The density of states near the Fermi level and Fermi velocity of 9 crystals that contain copper were computed at the PBE+D2 level with Quantum ESPRESSO. The table below collects the results. The geometries had been relaxed with a different method, PBEsol, prior to these calculations. Mean atomic masses were taken from the formulas and did not come from the calculations.

```
crystal             DOS within 0.2 eV of the Fermi level (states/eV per atom)  mean atomic mass (u)  mean Fermi velocity (×10⁵ m/s)
Ni2CuRu (R3m)                                                             1.3                    71                           2.595
CoNi2Cu (R3m)                                                             1.0                    60                           3.065
Ti2CuRu (P4/mmm)                                                          1.0                    65                           2.700
Nb2CuRu (P4/mmm)                                                          0.8                    88                           3.317
CoCu2 (CdI2 type)                                                         0.8                    62                           3.976
CuO (P4_2/mmc)                                                            0.6                    40                           3.006
CuAgN (P-6m2)                                                             0.4                    62                           5.269
Cu3Pd (Cu3Au type)                                                        0.4                    74                           6.976
Al2CuRu (P4/mmm)                                                          0.3                    55                           6.608
```

The highest density of states near the Fermi level was found for Ni2CuRu, at 1.3 states/eV per atom. The lowest density of states near the Fermi level belonged to Al2CuRu, at 0.3 states/eV per atom. As a tendency, the Fermi velocity was lower for crystals with a higher density of states near the Fermi level. Nb2CuRu was an exception when compared with CuO. Its density of states near the Fermi level was higher, 0.8 states/eV per atom against 0.6 states/eV per atom, and yet its Fermi velocity was higher, 3.317 ×10⁵ m/s against 3.006 ×10⁵ m/s.